The values below are calculated, not measured. They give the band gap and effective electron mass of 8 crystals that contain potassium, from PBEsol runs in GPAW 26.7.0. The calculations do not give the mean atomic mass. We obtain it from the formula.

| crystal | mean atomic mass (u) | band gap (eV) | electron mass (mₑ) |
|---|---|---|---|
| KZnSb (P-6m2) | 75.41 | 0.5 | 0.06 |
| K4AgAuP2 (Cm) | 65.40 | 1.0 | 0.29 |
| CsK3Se2S4 (Cm) | 53.64 | 1.1 | 0.60 |
| K2Hg3Si2S8 (C2) | 66.17 | 1.6 | 0.43 |
| K3NaCr2O8 (P-3m1) | 26.59 | 3.0 | 4.94 |
| K2SnF6 (Fm-3m) | 34.54 | 5.6 | 0.69 |
| KScF4 (I-4m2) | 26.67 | 6.0 | 2.64 |
| RbKCa2F6 (Fm-3m) | 31.87 | 6.4 | 0.53 |

- The effective electron mass ranges from 0.06 mₑ for KZnSb to 4.94 mₑ for K3NaCr2O8.
- The effective electron mass and the mean atomic mass tend to move in opposite ways. A larger effective electron mass usually comes with a lower mean atomic mass.
- Compare CsK3Se2S4 and RbKCa2F6: effective electron mass 0.60 mₑ and 0.53 mₑ, mean atomic mass 53.64 u and 31.87 u. Here the crystal with the larger effective electron mass has the higher mean atomic mass, against the trend.